## Table of mean nearest-neighbour distance and surface energy for films that contain nickel

This table contains calculated mean nearest-neighbour distance and surface energy for 15 films that contain nickel. Method: SevenNet-0. Program: SevenNet.

| crystal | crystal structure | film | mean nearest-neighbour distance (Å) | surface energy (J/m²) |
|---|---|---|---|---|
| NiBi2(001) | C2/m | 5.5 Å | 2.66 | 0.26 |
| Al5Ni(100) | Cmmm | 7.8 Å | 2.57 | 0.42 |
| NiMo(101) | P4/mmm | 12.8 Å | 2.56 | 2.23 |
| NiPd(001) | Pmmn | 5.4 Å | 2.52 | 1.46 |
| MnFe2NiPt2(110) | P4/mmm | 7.6 Å | 2.49 | 1.14 |
| Al5Ni2Cu3(110) | P4/mmm | 6.2 Å | 2.49 | 1.04 |
| NiRu(10-10) | R-3m | 5.2 Å | 2.48 | 2.43 |
| AlNiCu2(110) | F-43m | 4.0 Å | 2.46 | 1.45 |
| Al5CoNi4(110) | P4/mmm | 4.0 Å | 2.41 | 1.57 |
| LaNi2Si2(100) | I4/mmm | 4.1 Å | 2.35 | 1.10 |
| NiSi(100) | Pnma | 5.2 Å | 2.32 | 1.67 |
| NiSe(11-20) | R3m | 4.9 Å | 2.32 | 0.34 |
| CoNi2Si6(100) | Immm | 7.6 Å | 2.30 | 0.96 |
| CoNiSi4(101) | P4/mmm | 9.2 Å | 2.29 | 0.89 |
| Ni2B(101) | I4/mcm | 8.1 Å | 2.05 | 1.96 |

Of all entries, NiBi2(001) has the largest mean nearest-neighbour distance, 2.66 Å, and Ni2B(101) the smallest mean nearest-neighbour distance, 2.05 Å. Between mean nearest-neighbour distance and surface energy there is no evident correlation here. For Al5Ni2Cu3(110) and NiRu(10-10), the mean nearest-neighbour distance is 2.49 Å and 2.48 Å respectively, nearly the same, whereas the surface energy is 1.04 J/m² and 2.43 J/m².